Table of volume per atom and effective hole mass for crystals that contain arsenic

The table lists volume per atom and effective hole mass for 8 crystals that contain arsenic, calculated with PBE+D3(BJ) in VASP 6.6.1.

| crystal | structure | volume per atom (Å³) | hole mass (mₑ) |
|---|---|---|---|
| As2Se2S | C2/m | 22.1 | 0.204 |
| Sc4Sb3AsTe4Se8 | R3m | 25.7 | 0.230 |
| AlB5As3N3 | C2 | 15.8 | 0.469 |
| Sc2SbAsTe2Se4 | Pm | 25.2 | 0.191 |
| SbAsTe2S | R3m | 26.5 | 0.144 |
| Al2SbAs | Pca2_1 | 25.7 | 0.250 |
| Be2AsI | P3m1 | 21.1 | 0.418 |
| GaAsP2 | Cm | 19.0 | 0.268 |

SbAsTe2S shows the largest volume per atom here (26.5 Å³), while AlB5As3N3 shows the smallest (15.8 Å³). Where the volume per atom is larger, the effective hole mass is usually smaller. This does not hold for Al2SbAs and As2Se2S. Although Al2SbAs has the larger volume per atom (25.7 Å³ against 22.1 Å³), its effective hole mass of 0.250 mₑ is larger than the 0.204 mₑ of As2Se2S. The 4 crystals that contain antimony have a mean volume per atom of 25.8 Å³, the others one of 19.5 Å³.